The table below lists maximum atomic spin moment, change in volume per atom, distance to the site's neighbours and substitution energy for 12 point defects in crystals that contain manganese, all calculated with r2SCAN in the unnamed plane-wave code.

```
crystal   crystal structure                      defect  max. spin moment of an atom (μB)  change in volume (%)  mean distance to neighbours (Å)  substitution energy (eV)
MnCN2                  R-3m  As-doped, cell of 32 atoms                               4.4                 5.346                            1.716                       3.4
MnCd3Te4               Pmm2  Sb-doped, cell of 32 atoms                               4.4                -0.298                            2.767                       1.7
MnBi2Se4               C2/m  Sn-doped, cell of 28 atoms                               4.4                -1.063                            3.141                       0.2
MnPd              CsCl type  Cu-doped, cell of 32 atoms                               4.3                -0.845                            2.653                       0.5
MnRhSb         half-Heusler  In-doped, cell of 24 atoms                               4.2                 0.429                            2.685                       0.9
MnPt8                I4/mmm  Co-doped, cell of 27 atoms                               4.1                -0.649                            2.746                      -0.1
MnSiN2               Pna2_1  Sb-doped, cell of 32 atoms                               3.9                 3.754                            2.073                       6.3
MnNi              CsCl type  Zn-doped, cell of 32 atoms                               3.9                 0.850                            2.559                       0.4
Mn3SnC                Pm-3m   P-doped, cell of 40 atoms                               3.5                 4.121                            2.262                       0.1
MnCo2Ge             Heusler  Al-doped, cell of 32 atoms                               3.2                -0.168                            2.473                      -0.5
MnNiF6                  R-3  Mg-doped, cell of 32 atoms                               2.6                 0.989                            1.967                       1.1
Mn3Al10            P6_3/mmc  Fe-doped, cell of 26 atoms                               2.2                -0.378                            2.613                       0.0
```

Sorting by distance to the site's neighbours mostly sorts by change in volume per atom in reverse: crystals with a larger distance to the site's neighbours generally show a smaller change in volume per atom. Compare Sb-doped MnCd3Te4 with Cu-doped MnPd: Sb-doped MnCd3Te4 has the larger distance to the site's neighbours, 2.767 Å against 2.653 Å, and still its change in volume per atom is larger, -0.298 % against -0.845 %. Sn-doped MnBi2Se4 comes out on top for distance to the site's neighbours with 3.141 Å, while As-doped MnCN2 sits at the bottom with 1.716 Å.

Defect energies are for neutral defects, with atoms exchanged with the pure elements.